# Crystals that contain platinum: density of states near the Fermi level and Fermi velocity

What follows are the calculated density of states near the Fermi level and Fermi velocity of 15 crystals that contain platinum. The method was PBE, and the program was CP2K. The crystal structures were relaxed beforehand with PBEsol. The calculations did not produce the mean atomic mass. It follows from the formula of each crystal.

```
crystal                mean atomic mass (u)  DOS within 0.2 eV of the Fermi level (states/eV per atom)  mean Fermi velocity (×10⁵ m/s)
PtRh (P-3m1)                          149.0                                                      1.768                             3.3
Cu2AgPt (R3m)                         107.5                                                      0.342                             8.8
PtRh3 (Imm2)                          126.0                                                      1.811                             3.2
PtMo (Pmma)                           145.5                                                      0.697                             3.8
Cu2PtIr (R3m)                         128.6                                                      0.928                             3.5
AlCuPt (P3m1)                          95.2                                                      0.446                             7.0
Li2GaPt (F-43m)                        69.7                                                      0.337                             8.7
Cu3Pt (C2/m)                           96.4                                                      0.367                             6.7
MnPtSb (half-Heusler)                 123.9                                                      0.281                             7.7
MnAgPtGe (F-43m)                      107.6                                                      0.334                             6.2
PtRh (R-3m)                           149.0                                                      1.626                             4.4
Co2PtIr (C2/m)                        126.3                                                      1.182                             3.2
FePt (R-3m)                           125.5                                                      0.740                             4.6
PtRu3 (R-3m)                          124.6                                                      0.989                             5.2
Al2Pt (antifluorite)                   83.0                                                      0.393                             9.9
```

There is a clear tendency here. The Fermi velocity is usually lower when the density of states near the Fermi level is higher. Al2Pt and MnAgPtGe break the pattern. The density of states near the Fermi level of Al2Pt, 0.393 states/eV per atom, is higher than the 0.334 states/eV per atom of MnAgPtGe. Even so, its Fermi velocity is higher: 9.9 ×10⁵ m/s against 6.2 ×10⁵ m/s. PtRh3 has the highest density of states near the Fermi level in the table. The lowest belongs to MnPtSb. Split the table in two. The 3 crystals that contain rhodium average 1.735 states/eV per atom in density of states near the Fermi level, and the remaining ones average 0.586 states/eV per atom.